## A table of density and bulk modulus for crystals of space group Amm2 that contain nitrogen

Below are the density and bulk modulus of 16 crystals of space group Amm2 that contain nitrogen. Each value comes from a PET-MAD-S 1.6 calculation carried out in UPET.

```
crystal     density (g/cm³)  bulk modulus (GPa)
V2W5N7               13.611               331.6
Ta2VCN2              11.307               297.9
Ta2MoCN2             12.071               293.7
TaWMoN3              13.470               284.4
Ta2Nb3N5             10.862               268.2
Hf3Nb5C5N3            9.946               259.2
NbV2CN2               6.483               244.8
Nb6SiC2N3             7.444               240.9
Zr3HfCN3              8.575               216.2
Zr3HfC3N              8.191               215.9
Sc2Al3InN6            5.058               215.4
Nb6Si2CN3             7.101               202.8
TiPN3                 3.114               174.5
GaB3P2N2              3.829               169.9
AlB3P2N2              3.071               164.0
GaIn3Sb3N             5.931                54.1
```

At 331.6 GPa, the bulk modulus of V2W5N7 is the highest in the table. At the other end stands GaIn3Sb3N, whose bulk modulus of 54.1 GPa is the lowest. The bulk modulus and the density largely go together: a higher bulk modulus usually comes with a higher density. One exception is NbV2CN2, which has a higher bulk modulus than Zr3HfC3N (244.8 GPa against 215.9 GPa) but a lower density (6.483 g/cm³ against 8.191 g/cm³). A mean bulk modulus of 291.4 GPa belongs to the 3 crystals that contain vanadium, and one of 212.2 GPa to all the others.